### Crystals of space group Imm2: minimum optical phonon frequency, bulk modulus, Young's modulus and maximum zone-centre phonon frequency without LO shift

Calculated values of minimum optical phonon frequency, bulk modulus, Young's modulus and maximum zone-centre phonon frequency without LO shift are reported here for 8 crystals of space group Imm2. All calculations used MACE-MPA-0 as implemented in MACE.

| crystal | min. optical phonon at Γ (cm⁻¹) | bulk modulus (GPa) | Young's modulus (GPa) | max. phonon at Γ, no LO shift (cm⁻¹) |
|---|---|---|---|---|
| MgCd4Te5 | 27.42 | 32.9 | 32 | 224.90 |
| Mg2HgSe2S | 33.11 | 45.6 | 44 | 310.07 |
| In7Sb4P3 | 30.19 | 49.1 | 52 | 288.83 |
| BeCd2O3 | 69.41 | 118.7 | 107 | 701.50 |
| NbSi4C5 | 145.88 | 194.5 | 283 | 704.43 |
| Ta3WN4 | 107.35 | 354.9 | 338 | 482.39 |
| TiTaN2 | 138.30 | 329.3 | 386 | 572.01 |
| Ti3Nb2C2N3 | 113.25 | 279.8 | 400 | 624.11 |

The data show a tendency for bulk modulus to increase with Young's modulus: entries with a higher Young's modulus mostly have a higher bulk modulus. Ti3Nb2C2N3 and Ta3WN4 do not follow this tendency. Ti3Nb2C2N3 has the higher Young's modulus (400 GPa against 338 GPa), but its bulk modulus is lower (279.8 GPa against 354.9 GPa).